Crystals that contain lithium and their mean nearest-neighbour distance and band gap

Below are mean nearest-neighbour distance and band gap of 7 crystals that contain lithium, calculated with rev-vdW-DF2 using CP2K. Only the mean atomic mass is not calculated. It is fixed by the formula.

```
crystal	mean atomic mass (u)	mean nearest-neighbour distance (Å)	band gap (eV)
Li7Pb2 (Cmmm)	51	2.8408	0.000
Li7Sn2 (Cmmm)	32	2.7760	0.000
LiInTe2 (R3m)	94	2.7489	0.000
Li7Ge2 (Cmmm)	22	2.6501	0.000
Li2AlRh (F-43m)	36	2.5982	0.000
LiZnPTeSe3 (P1)	67	2.3693	0.881
LiInF4 (Cmmm)	33	2.0293	4.168
```

Of all entries, Li7Pb2 has the largest mean nearest-neighbour distance (2.8408 Å) and LiInF4 the smallest (2.0293 Å). Crystals with a larger band gap mostly have a smaller mean nearest-neighbour distance. Li7Ge2 2.6501 Å, Li7Sn2 2.7760 Å, Li7Pb2 2.8408 Å: one element steps down its group, and the mean nearest-neighbour distance goes up with each step.